Table contents: mean nearest-neighbour distance and ionisation energy of 19 films that contain silicon, from PBEsol calculations performed with VASP.

\begin{tabular}{lrrrr}
\hline
crystal & crystal structure & film & mean nearest-neighbour distance (Å) & ionisation energy (eV) \\
\hline
SiCO4(110) & C222\_1 & 13.3 Å & 1.40 & 8.62 \\
SiN2(001) & Pa-3 & 8.9 Å & 1.59 & 5.87 \\
SiGeO4(010) & Pc & 14.2 Å & 1.65 & 8.05 \\
Si2N2O(110) & Cmc2\_1 & 14.1 Å & 1.66 & 6.76 \\
SnSiO4(100) & I-4 & 8.0 Å & 1.68 & 8.43 \\
SiO2(001) & rutile & 8.1 Å & 1.70 & 6.78 \\
Al2SiO5(001) & Cmcm & 9.1 Å & 1.73 & 7.98 \\
LaNbSi2O8(100) & I-4m2 & 10.3 Å & 1.73 & 6.97 \\
ZnSiN2(11-20) & R3m & 7.6 Å & 1.76 & 5.57 \\
MgSiO3(100) & Pnma & 4.9 Å & 1.77 & 5.99 \\
TiSiO4(100) & Cmmm & 12.5 Å & 1.78 & 7.59 \\
MgSiN2(010) & Pna2\_1 & 16.2 Å & 1.81 & 5.54 \\
HfSi2C3(110) & Cmc2\_1 & 5.0 Å & 1.88 & 3.77 \\
TiSiC2(11-20) & P3m1 & 8.1 Å & 1.88 & 4.38 \\
ZrSiC2(10-10) & P6\_3mc & 11.4 Å & 1.93 & 3.11 \\
Cu2SiSeS2(010) & Imm2 & 22.0 Å & 2.19 & 4.58 \\
Mg2Si(111) & antifluorite & 11.0 Å & 2.70 & 3.37 \\
Mg4SiGe(11-20) & R-3m & 11.2 Å & 2.71 & 3.97 \\
CaMgSi(010) & Pnma & 6.6 Å & 2.76 & 3.73 \\
\hline
\end{tabular}

- The ionisation energy of SiCO4(110), 8.62 eV, is the maximum of the set. The minimum, 3.11 eV, belongs to ZrSiC2(10-10).
- Crystals with a higher ionisation energy tend to have a smaller mean nearest-neighbour distance.
- For Al2SiO5(001) and SiN2(001) the trend does not hold: Al2SiO5(001) has the higher ionisation energy (7.98 eV, 5.87 eV for SiN2(001)), and its mean nearest-neighbour distance of 1.73 Å is larger than the 1.59 Å of SiN2(001).
- The tendency is also broken by TiSiO4(100) relative to Si2N2O(110): ionisation energy of 7.59 eV against 6.76 eV, but mean nearest-neighbour distance of 1.78 Å against 1.66 Å, so the mean nearest-neighbour distance of TiSiO4(100) is larger despite its higher ionisation energy.
- The 9 crystals that contain oxygen have a mean ionisation energy of 7.46 eV, against 4.39 eV for the remainder.